We ran PBE calculations in VASP on 11 crystals that contain nitrogen, and the table shows the resulting mean nearest-neighbour distances. While the other values are calculated, the mean atomic mass is read off from the composition given by the formula.

<table>
<tr><th>crystal</th><th>structure</th><th>mean nearest-neighbour distance (Å)</th><th>mean atomic mass (u)</th></tr>
<tr><td>Al3B4PN6</td><td>Imm2</td><td>1.712</td><td>17.09</td></tr>
<tr><td>Sc2AlN3</td><td>I4/mmm</td><td>2.102</td><td>26.49</td></tr>
<tr><td>AlInBN3</td><td>Cm</td><td>1.722</td><td>32.44</td></tr>
<tr><td>ZrTi5N6</td><td>P-3m1</td><td>2.144</td><td>34.55</td></tr>
<tr><td>AlB5Sb3N3</td><td>Pm</td><td>1.795</td><td>40.69</td></tr>
<tr><td>MgIn2N2F2</td><td>F-43m</td><td>2.094</td><td>45.71</td></tr>
<tr><td>Ga3BiN2</td><td>I-4m2</td><td>2.183</td><td>74.36</td></tr>
<tr><td>AlIn3Sb3N</td><td>R3m</td><td>2.360</td><td>93.84</td></tr>
<tr><td>Hf6CN5</td><td>P-3m1</td><td>2.268</td><td>96.08</td></tr>
<tr><td>HfTaN2</td><td>P-6</td><td>2.154</td><td>96.86</td></tr>
<tr><td>Ta4Nb2CN2</td><td>C2</td><td>2.171</td><td>105.52</td></tr>
</table>

AlIn3Sb3N shows the largest mean nearest-neighbour distance in this set, 2.360 Å, and Al3B4PN6 the smallest, 1.712 Å. The mean nearest-neighbour distance and the mean atomic mass broadly move together here, with a larger mean nearest-neighbour distance typically paired with a higher mean atomic mass. One exception to this is AlIn3Sb3N, which has a larger mean nearest-neighbour distance than Ta4Nb2CN2 (2.360 Å against 2.171 Å), yet its mean atomic mass of 93.84 u is lower than the 105.52 u of Ta4Nb2CN2. ZrTi5N6 and HfTaN2 match closely in mean nearest-neighbour distance (2.144 Å versus 2.154 Å) but are well apart in mean atomic mass, where ZrTi5N6 has 34.55 u and HfTaN2 has 96.86 u.